Data set of crystals that contain zirconium with mean nearest-neighbour distance and Poisson's ratio

Listed below are the mean nearest-neighbour distance and Poisson's ratio of 12 crystals that contain zirconium, as calculated with rigid-ion Morse in LAMMPS.

\begin{tabular}{lrr}
\hline
crystal & mean nearest-neighbour distance (Å) & Poisson's ratio \\
\hline
Sr6ZrO8 (Fm-3m) & 2.344 & 0.2606 \\
Ba4ZrTiSn2O12 (I4/mmm) & 2.204 & 0.2607 \\
SrZrO3 (Pnma) & 2.195 & 0.2626 \\
Sr2ZrTiO6 (P4/mcc) & 2.128 & 0.2552 \\
ZrO2 (Pca2\_1) & 2.107 & 0.2691 \\
ZrO2 (P4\_2/mnm) & 2.091 & 0.3092 \\
ZrSnO4 (P2\_1/c) & 2.074 & 0.2714 \\
Zr2TiSnO8 (Pmma) & 2.023 & 0.2952 \\
ZrTiMn2O6 (R3) & 2.004 & 0.2941 \\
Mg2Zr3TiO10 (Cm) & 1.995 & 0.3070 \\
Mg2ZrSiO6 (R3) & 1.905 & 0.2978 \\
ZrGeO4 (I4\_1/amd) & 1.768 & 0.3579 \\
\hline
\end{tabular}

On the whole, Poisson's ratio and mean nearest-neighbour distance move in opposite directions: where the Poisson's ratio is higher, the mean nearest-neighbour distance tends to be smaller. One exception is ZrO2 (P4_2/mnm): its Poisson's ratio is higher than that of ZrTiMn2O6 (0.3092 against 0.2941), yet its mean nearest-neighbour distance is larger, at 2.091 Å against 2.004 Å. Of all entries, Sr6ZrO8 has the largest mean nearest-neighbour distance (2.344 Å) and ZrGeO4 the smallest (1.768 Å).